The density of states near the Fermi level and work function in the following table are calculated values. They were obtained with PBEsol in Quantum ESPRESSO for 12 films with (11-20) faces. The crystal structures were relaxed beforehand with PBE, a different method from the one used for these calculations.

\begin{tabular}{lrrrr}
\hline
crystal & crystal structure & film & DOS within 0.2 eV of the Fermi level (states/eV per atom) & work function (eV) \\
\hline
IrRu(11-20) & R-3m & 9.5 Å & 1.295 & 4.889 \\
PtSb(11-20) & NiAs type & 10.6 Å & 0.537 & 4.708 \\
CoPd(11-20) & R-3m & 8.0 Å & 1.260 & 4.648 \\
MoP(11-20) & WC type & 8.1 Å & 0.933 & 4.620 \\
Ta5Mo2N7(11-20) & – & 10 Å, Mo at the surface & 0.456 & 4.525 \\
TaN(11-20) & – & 10 Å, Ta at the surface & 0.433 & 4.503 \\
Mo3P2C(11-20) & – & 10 Å, C at the surface & 0.664 & 4.165 \\
Al(11-20) & hcp & 5.7 Å & 0.482 & 4.107 \\
TiMoN2(11-20) & P-6m2 & 8.7 Å & 0.673 & 4.075 \\
ZrTe(11-20) & WC type & 11.4 Å & 0.598 & 3.721 \\
Zr3Hf2Ga(11-20) & – & 10 Å, Ga at the surface & 1.273 & 3.667 \\
TiCu(11-20) & WC type & 6.8 Å & 1.292 & 3.640 \\
\hline
\end{tabular}

Of all crystals in the table, IrRu(11-20) has the highest density of states near the Fermi level (1.295 states/eV per atom), and TaN(11-20) has the lowest density of states near the Fermi level (0.433 states/eV per atom). The work function does not follow the density of states near the Fermi level in any clear way here.